Calculated Debye temperature, longitudinal speed of sound and formation energy for 9 crystals that contain phosphorus (PET-OMAD-S, UPET).

\begin{tabular}{lrrrr}
\hline
crystal & structure & elastic Debye temperature (K) & longitudinal speed of sound (km/s) & formation energy (eV/atom) \\
\hline
Zn2CdHgP2BrCl & Cm & 186 & 3.21 & -0.40 \\
AlGa3InAs3P2 & Cm & 324 & 4.96 & -0.33 \\
Al5GaIn6As2P10 & P1 & 337 & 5.34 & -0.35 \\
Ga5InAs2P4 & P1 & 341 & 5.10 & -0.33 \\
Al3SbAsP & P3m1 & 348 & 5.48 & -0.32 \\
Al3Ga3Sb2P4 & Cm & 360 & 5.46 & -0.34 \\
Al5SbAsP3 & R3m & 392 & 6.11 & -0.41 \\
B12BiSb2As3P6 & Pm & 610 & 7.28 & -0.01 \\
SiP2 & Pa-3 & 621 & 8.03 & -0.20 \\
\hline
\end{tabular}

SiP2 has the highest Debye temperature, at 621 K. Zn2CdHgP2BrCl has the lowest, at 186 K. In crystals whose longitudinal speed of sound is higher, the Debye temperature is mostly higher. Compare Al5GaIn6As2P10 with Ga5InAs2P4: Al5GaIn6As2P10 has the higher longitudinal speed of sound (5.34 km/s against 5.10 km/s) but the lower Debye temperature (337 K against 341 K).